**Computed formation energy and mean nearest-neighbour distance across crystals that contain silicon**

For 18 crystals that contain silicon, formation energy and mean nearest-neighbour distance were calculated with CP2K 2026.2 at the LDA level, and the results are collected below. Mean atomic masses were taken from the formulas, not from the calculations.

| crystal | structure | formation energy (eV/atom) | mean nearest-neighbour distance (Å) | mean atomic mass (u) |
|---|---|---|---|---|
| Si3GeC2 | P2_1 | 0.154 | 1.9667 | 30 |
| Si3SnC2 | Cmc2_1 | 0.337 | 2.0006 | 38 |
| ZrSiGeSnO8 | Imm2 | -2.537 | 1.8459 | 37 |
| Si3GeSn3 | Cm | 0.101 | 2.4465 | 73 |
| Si6GeSnC4 | P1 | 0.261 | 1.9815 | 34 |
| SiGe2Sn3N6 | C2/m | -0.216 | 1.9728 | 51 |
| MgSi2GeAs4 | I-4 | -0.022 | 2.4153 | 57 |
| MgAg2SiSe4 | I-42m | -0.440 | 2.3977 | 73 |
| SiGe | P3m1 | 0.020 | 2.3581 | 50 |
| Ni3Si5Sb | P3m1 | -0.264 | 2.3109 | 49 |
| Si5C7 | P1 | 0.727 | 1.7097 | 19 |
| Si3C | P2_1/m | 0.668 | 1.9963 | 24 |
| Si11Sn | P3m1 | 0.055 | 2.3448 | 36 |
| Si3Ge8Sn6C3 | Pm | 0.462 | 2.2635 | 71 |
| Mg3Ni4Si3 | Pm | -0.351 | 2.3526 | 39 |
| YAl2Si2 | P-3m1 | -0.429 | 2.5543 | 40 |
| Zr2SiPb | Pmn2_1 | -0.539 | 2.7198 | 104 |
| YInMoSiS8 | I-4m2 | -0.765 | 2.2388 | 49 |

In general, the mean atomic mass is higher where the mean nearest-neighbour distance is larger, with some exceptions. Against this trend, Si11Sn has a larger mean nearest-neighbour distance than SiGe2Sn3N6 (2.3448 Å and 1.9728 Å), but its mean atomic mass of 36 u is lower than the 51 u of SiGe2Sn3N6. One more exception appears for YAl2Si2 and Si3Ge8Sn6C3. Even though YAl2Si2 has the larger mean nearest-neighbour distance, 2.5543 Å versus 2.2635 Å for Si3Ge8Sn6C3, the mean atomic mass of YAl2Si2 is lower, with 40 u versus 71 u. The largest mean nearest-neighbour distance in the table belongs to Zr2SiPb, at 2.7198 Å, and the smallest to Si5C7, at 1.7097 Å.